For 9 crystals of space group Pm-3m that contain nitrogen, the density of states near the Fermi level and maximum atomic spin moment come from calculations with WC in FLEUR. The table collects them. Relaxation of the structures was done earlier, with PBEsol. The mean atomic mass comes from the formula, not from the calculations.

| crystal | DOS within 0.2 eV of the Fermi level (states/eV per atom) | max. spin moment of an atom (μB) | mean atomic mass (u) |
|---|---|---|---|
| Co3InN | 0.6 | 0.861 | 61.13 |
| Fe4N | 1.3 | 2.869 | 47.48 |
| Co3PbN | 1.0 | 0.930 | 79.60 |
| GaCo3N | 0.6 | 0.812 | 52.11 |
| V3InN4 | 0.8 | 1.040 | 40.46 |
| MnFe3N | 1.4 | 3.433 | 47.30 |
| Mn3GaN | 0.6 | 0.900 | 49.71 |
| GaFe3N | 1.1 | 1.431 | 50.25 |
| CdCo3N | 0.9 | 1.008 | 60.64 |

Crystals with a larger maximum atomic spin moment mostly have a higher density of states near the Fermi level as well. V3InN4 and Co3PbN break the tendency. With 1.040 μB, V3InN4 has a larger maximum atomic spin moment than Co3PbN, which has 0.930 μB. Yet the density of states near the Fermi level of V3InN4, 0.8 states/eV per atom, is lower than that of Co3PbN, 1.0 states/eV per atom. The 3 crystals that contain iron have a mean maximum atomic spin moment of 2.578 μB. The others have a mean of 0.925 μB. The maximum atomic spin moment ranges from 0.812 μB for GaCo3N to 3.433 μB for MnFe3N.